**Tabulated elastic constant C13 and shear modulus for crystals that contain fluorine**

Here we turn to 13 crystals that contain fluorine. Their elastic constant C13 and shear modulus, as listed in the table, come from calculations with PET-OMAD-S performed in UPET 0.3.1.

| crystal | structure | C13 (GPa) | shear modulus (GPa) |
|---|---|---|---|
| PbClF | P4/nmm | 42.9 | 19.60 |
| BaCuSF | P4/nmm | 47.5 | 30.93 |
| LiF | wurtzite | 41.1 | 20.80 |
| KAuF4 | I4/mcm | 18.1 | 9.75 |
| BaAgTeF | P4/nmm | 37.4 | 15.64 |
| SnSF2 | P4/mmm | 0.8 | 35.07 |
| Co2PF | R-3m | 126.2 | 35.78 |
| SrZnAsF | P4/nmm | 37.0 | 31.16 |
| HfSF2 | P4/mmm | 15.6 | 46.40 |
| BaClF | P4/nmm | 35.7 | 19.00 |
| CdPdF6 | R-3 | 28.1 | 16.18 |
| NaHF2 | I4/mcm | 13.5 | 19.10 |
| BaBrF | P4/nmm | 31.9 | 17.28 |

The elastic constant C13 gives little indication of the shear modulus here. Of the crystals listed, 3 contain sulfur. Their mean shear modulus is 37.47 GPa, against 20.43 GPa for the remainder.